For 9 films that contain tellurium, we calculated the minimum direct gap, electron affinity and ionisation energy with PBEsol, using GPAW, and collect the results in the following table. Before these calculations, the structures were relaxed with a different method, PBE.

| crystal | crystal structure | film | minimum direct gap (eV) | electron affinity (eV) | ionisation energy (eV) |
|---|---|---|---|---|---|
| Na2Te(010) | Pnma | 9.6 Å | 1.645 | 2.60 | 4.24 |
| MgTe(10-10) | wurtzite | 16.0 Å | 2.268 | 3.68 | 5.95 |
| Pb3TeSeS(11-20) | P3m1 | 8.9 Å | 1.197 | 3.71 | 4.85 |
| Cd3TeSeS(010) | Imm2 | 4.4 Å | 1.601 | 3.86 | 5.46 |
| CdTe(11-20) | wurtzite | 9.4 Å | 1.525 | 3.95 | 5.48 |
| InCuTe2(110) | I-42d | 4.5 Å | 0.914 | 3.97 | 4.88 |
| GeTe(11-20) | R3m | 12.7 Å | 0.741 | 4.02 | 4.73 |
| Sc2GeTe4(100) | I-4m2 | 8.9 Å | 0.705 | 4.18 | 4.85 |
| RuTe2(001) | Pa-3 | 12.9 Å | 0.304 | 4.60 | 4.90 |

The minimum direct gap ranges from 0.304 eV for RuTe2(001) to 2.268 eV for MgTe(10-10). In most cases, a larger minimum direct gap goes together with a smaller electron affinity. MgTe(10-10) is an exception to this trend: its minimum direct gap is larger than that of Na2Te(010) (2.268 eV against 1.645 eV), yet its electron affinity is larger (3.68 eV against 2.60 eV).